Minimum direct gap and electron affinity in a set of films with (001) faces

Calculations with LAK in VASP 6.6.1 provide the minimum direct gap and electron affinity of 10 films with (001) faces, which are given in the table below. Before the present calculations, all structures were relaxed with PBE.

```
crystal          crystal structure                     film  minimum direct gap (eV)  electron affinity (eV)
KBr(001)                 rock salt                   10.1 Å                      4.9                    1.40
CaBr2(001)                       –  11 Å, Ca at the surface                      4.7                    2.04
Ca3Pb2Br10(001)                  –  11 Å, Pb at the surface                      3.5                    3.03
TiO2(001)                     Pnma                    9.1 Å                      3.1                    3.90
Si(001)                    diamond          9.6 Å, H-capped                      1.9                    3.51
Ag2SO4(001)                   Fddd                   12.3 Å                      1.8                    4.79
Ag2CO3(001)                 P2_1/m                   10.0 Å                      1.6                    4.89
Bi2Se3(001)                   Pnma                   22.9 Å                      1.4                    4.23
CdSnO3(001)                   Pnma                    8.3 Å                      1.2                    5.79
ScN(001)                         –  11 Å, Sc at the surface                      0.6                    3.24
```

In general, a larger electron affinity goes together with a smaller minimum direct gap. Compare Ag2SO4(001) with ScN(001). The electron affinity is larger for Ag2SO4(001) (4.79 eV, against 3.24 eV), while the minimum direct gap of Ag2SO4(001) is larger (1.8 eV, against 0.6 eV).